## Density of states near the Fermi level and mean nearest-neighbour distance of crystals of space group I4mm

We ran r2SCAN calculations in the unnamed plane-wave code on 10 crystals of space group I4mm, and the table shows the resulting density of states near the Fermi level and mean nearest-neighbour distance.

```
crystal,DOS within 0.2 eV of the Fermi level (states/eV per atom),mean nearest-neighbour distance (Å)
AlCuAg,0.2,2.5917
HfTi2C2N,0.2,2.1243
LaIrGe3,0.3,2.5951
SnSb,0.3,2.8883
TiAlRu,0.4,2.6111
Al6CoCuMo,0.4,2.4642
TaVS5,0.6,2.2271
ZrTaCu,0.9,2.7863
SrEuCuO4,0.9,2.0692
ZrTi3Ge2,1.0,2.6975
```

The mean nearest-neighbour distance does not follow the density of states near the Fermi level in any recognisable pattern across this set. Of all the crystals in the table, SnSb has the largest mean nearest-neighbour distance at 2.8883 Å, while SrEuCuO4 has the smallest at 2.0692 Å.